This table contains 10 crystals that contain caesium. Their elastic constant C12, shear modulus and mean nearest-neighbour distance were not taken from experiment but calculated with PBEsol in VASP 6.6.1.

```
crystal            structure  C12 (GPa)  shear modulus (GPa)  mean nearest-neighbour distance (Å)
CsF                CsCl type          6                 11.1                                3.110
Cs3RbBr4               Im-3m          8                  9.6                                3.648
CsCaBr3     cubic perovskite          8                 11.9                                3.057
CsKS            half-Heusler         11                  5.5                                3.353
CsTiTlBr6               P3m1         12                  3.4                                2.704
Cs2VPbCl6              Fm-3m         14                 14.7                                2.736
Cs2LiGaCl6             Fm-3m         20                 13.0                                2.641
CsZn4Sb2As            P4/mmm         28                 13.2                                2.808
CsLuCl4                 R-3m         32                  8.5                                2.767
Cs2ScAgF6              Fm-3m         41                 13.7                                2.291
```

Of all entries, Cs2ScAgF6 has the highest elastic constant C12, at 41 GPa, and CsF the lowest, at 6 GPa. A tendency is seen for the elastic constant C12 to be lower where the mean nearest-neighbour distance is larger.

An exception to this tendency is CsZn4Sb2As: its mean nearest-neighbour distance is larger than that of CsTiTlBr6 (2.808 Å against 2.704 Å), yet its elastic constant C12 is higher (28 GPa against 12 GPa). The average elastic constant C12 differs between the 3 crystals that contain bromine (9 GPa) and the rest of the table (22 GPa). Cs2VPbCl6 and CsLuCl4 have nearly the same mean nearest-neighbour distance (2.736 Å and 2.767 Å), but clearly different values of the elastic constant C12 (14 GPa and 32 GPa).